# Crystals of space group P4/mmm and their calculated densities of states near the Fermi level

We computed the densities of states near the Fermi level of 18 crystals of space group P4/mmm with LDA in GPAW. The values are listed below. Before these calculations, the structures were relaxed with a different method, PBE. No calculation is needed for the mean atomic mass, which follows from the formula.

```
crystal      DOS within 0.2 eV of the Fermi level (states/eV per atom)  mean atomic mass (u)
MoTeSe6                                                           0.72                    87
BaGa4Ag3                                                          0.49                    92
Sr2TiBiSe6                                                        0.48                    91
LaTiTeO2                                                          0.45                    69
InPt6Bi                                                           0.43                   187
BaGa4Au3                                                          0.43                   126
HfTiN2                                                            0.41                    64
Zn2CdNi                                                           0.38                    75
ZrNbPb2O6                                                         0.37                    69
La2AlBiO6                                                         0.33                    61
YGa5Co                                                            0.30                    71
TiAlBi2O6                                                         0.29                    59
Li2Mg3As2Te                                                       0.26                    46
Li2Mg3As2Se                                                       0.20                    39
Sr2NbSbO6                                                         0.19                    49
Ca2GaAuO4                                                         0.15                    51
Sr2NbBiO6                                                         0.13                    57
LiCuH2                                                            0.07                    18
```

The density of states near the Fermi level is highest for MoTeSe6 (0.72 states/eV per atom) and lowest for LiCuH2 (0.07 states/eV per atom). In most cases, a higher mean atomic mass goes together with a higher density of states near the Fermi level.

A comparison of InPt6Bi with MoTeSe6 runs against this tendency: InPt6Bi has a higher mean atomic mass (187 u against 87 u), and yet its density of states near the Fermi level, 0.43 states/eV per atom, is lower than the 0.72 states/eV per atom of MoTeSe6. For the 3 crystals that contain lithium, the mean density of states near the Fermi level comes to 0.18 states/eV per atom. The other crystals give a mean of 0.37 states/eV per atom.